Point defects in crystals that contain arsenic: distance to the site's neighbours and change in volume per atom

The table lists distance to the site's neighbours and change in volume per atom for 9 point defects in crystals that contain arsenic. All values were calculated with PBEsol in GPAW.

| crystal | crystal structure | defect | mean distance to neighbours (Å) | change in volume (%) |
|---|---|---|---|---|
| Ga3SbAs2 | Imm2 | 16.7% Fe | 2.41 | -2.718 |
| Ga4In2SbAs5 | Cm | 16.7% Mg | 2.57 | -0.829 |
| CdSnAs2 | I-42d | Bi-doped, cell of 32 atoms | 2.77 | 1.232 |
| Al2GaIn3As6 | P3m1 | Mg-doped, cell of 36 atoms | 2.56 | -0.544 |
| Al5AsP4 | I-4m2 | Sb-doped, cell of 30 atoms | 2.59 | 2.342 |
| GaAs | zinc blende | 12.5% Si | 2.40 | -0.422 |
| Li2Fe2AsP | P4mm | 6.25% Mg | 2.76 | 0.357 |
| Ga4InAs5 | I-4 | 25% Be | 2.25 | -6.083 |
| TaAs2 | C2/m | 12.5% Ge | 2.69 | -0.124 |

- As a rule, the entries with a larger change in volume per atom are also those with a larger distance to the site's neighbours.
- Compare Sb-doped Al5AsP4 with Li2Fe2AsP with 6.25% Mg. Sb-doped Al5AsP4 has the larger change in volume per atom, 2.342 % against 0.357 %, and still its distance to the site's neighbours of 2.59 Å is smaller than the 2.76 Å of Li2Fe2AsP with 6.25% Mg.
- At the top of the range in distance to the site's neighbours stands Bi-doped CdSnAs2 with 2.77 Å. At the bottom stands Ga4InAs5 with 25% Be with 2.25 Å.